### Mean nearest-neighbour distance and minimum direct gap across crystals that contain germanium

This table covers 15 crystals that contain germanium. Their mean nearest-neighbour distance and minimum direct gap were calculated in Quantum ESPRESSO at the PBEsol level. No calculation is needed for the mean atomic mass, which the formula fixes.

| crystal | mean nearest-neighbour distance (Å) | minimum direct gap (eV) | mean atomic mass (u) |
|---|---|---|---|
| Si3GeO8 (R-3) | 1.8065 | 2.9 | 23.7 |
| Ba3Ge2B6O16 (P-1) | 1.5999 | 4.4 | 32.5 |
| Ge2SiN4 (Cc) | 1.7825 | 2.7 | 32.8 |
| GeO2 (C2/c) | 1.7368 | 3.6 | 34.9 |
| GeO2 (I4/mmm) | 1.7247 | 2.9 | 34.9 |
| SiGe2SnO8 (Cmmm) | 1.8584 | 1.8 | 35.0 |
| HfSi3Ge2N8 (Pm) | 1.7795 | 2.7 | 37.1 |
| ZrSiGe4N8 (R3m) | 1.9325 | 1.8 | 37.3 |
| Zn2GeO4 (I-42d) | 1.8224 | 2.0 | 38.2 |
| SiGe4SnN8 (Pm) | 1.8210 | 1.9 | 39.2 |
| ZrGeO3 (Amm2) | 1.9452 | 3.0 | 42.4 |
| ZrGeO3 (Pnma) | 2.0852 | 2.2 | 42.4 |
| HfGeO4 (Pmmn) | 1.9413 | 1.1 | 52.5 |
| Mg2SiGeSe6 (R3) | 2.4699 | 0.5 | 62.3 |
| Ba3HfGeO7 (I4mm) | 2.1684 | 2.8 | 64.6 |

In this set, the mean nearest-neighbour distance is largest for Mg2SiGeSe6 (2.4699 Å) and smallest for Ba3Ge2B6O16 (1.5999 Å). Crystals with a larger mean nearest-neighbour distance tend to have a higher mean atomic mass as well. Compare Si3GeO8 and GeO2 (I4/mmm): Si3GeO8 has the larger mean nearest-neighbour distance, 1.8065 Å against 1.7247 Å, yet its mean atomic mass of 23.7 u is lower than the 34.9 u found for GeO2 (I4/mmm).